### Point defects in crystals that contain zinc, calculated substitution energy and change in volume per atom

Each row gives substitution energy and change in volume per atom for one of 10 point defects in crystals that contain zinc. The numbers were calculated with PBE, using VASP.

| crystal | crystal structure | defect | substitution energy (eV) | change in volume (%) |
|---|---|---|---|---|
| MgZn2CdO4 | P3m1 | F-doped, cell of 32 atoms | -0.3 | 1.71 |
| ZnAl6 | R-3m | Fe-doped, cell of 28 atoms | -0.1 | -2.25 |
| ZnAl3 | Cu3Au type | Cu-doped, cell of 32 atoms | -0.1 | -1.22 |
| MgZn3O4 | P3m1 | Fe-doped, cell of 32 atoms | 1.3 | 0.35 |
| MgZnSe2 | P3m1 | P-doped, cell of 36 atoms | 2.9 | -0.30 |
| Zn3Cd2O5 | Cm | S-doped, cell of 30 atoms | 1.5 | 2.81 |
| ZnO | rock salt | Ga-doped, cell of 32 atoms | 0.2 | 1.22 |
| ZnHgTeS | Pmm2 | Ga-doped, cell of 32 atoms | 0.7 | 1.16 |
| ZnAlInS4 | R3m | Sn-doped, cell of 28 atoms | 0.8 | 0.76 |
| Ti2ZnPd | P4mm | Cu-doped, cell of 32 atoms | 0.2 | -0.48 |

- The substitution energy does not follow the change in volume per atom in any obvious way.
- Of all entries, P-doped MgZnSe2 has the highest substitution energy, 2.9 eV. F-doped MgZn2CdO4 has the lowest one, -0.3 eV.
- 3 crystals in the table contain magnesium. Their mean substitution energy is 1.3 eV, compared with 0.5 eV for the remaining ones.

We treat the defects as neutral. Defect energies refer to exchange of atoms with the pure elements.